The following table covers 7 crystals that contain lanthanum and gives their degree of spin polarisation near the Fermi level, net spin moment per atom and density of states near the Fermi level as calculated with LDA in VASP 6.6.1. The structures are relaxed with PBE first and then used as they are. We take the mean atomic mass from the formula. It is not a calculation result.

```
crystal                    degree of spin polarisation (%)  net moment per atom (μB)  mean atomic mass (u)  DOS within 0.2 eV of the Fermi level (states/eV per atom)
La2CoSnO6 (Fm-3m)                                        2                      0.01                    55                                                        0.2
LaCoSi (P4/nmm)                                         21                      0.09                    75                                                        0.6
LaMnO3 (cubic perovskite)                               29                      0.69                    48                                                        0.3
La2TiFeO6 (P4/mmm)                                      42                      0.25                    48                                                        0.4
LaTiO3 (P3m1)                                           70                      0.17                    47                                                        0.6
La2ScFeO6 (P4/mmm)                                      78                      0.22                    47                                                        0.4
NaLaVO4 (I4mm)                                          84                      0.11                    40                                                        0.5
```

Crystals with a higher degree of spin polarisation near the Fermi level mostly have a lower mean atomic mass. The trend fails for LaCoSi against La2CoSnO6: LaCoSi leads in degree of spin polarisation near the Fermi level (21 % against 2 %), but its mean atomic mass is higher (75 u against 55 u). At 84 %, the degree of spin polarisation near the Fermi level of NaLaVO4 is the highest in the set. La2CoSnO6 has the lowest, 2 %.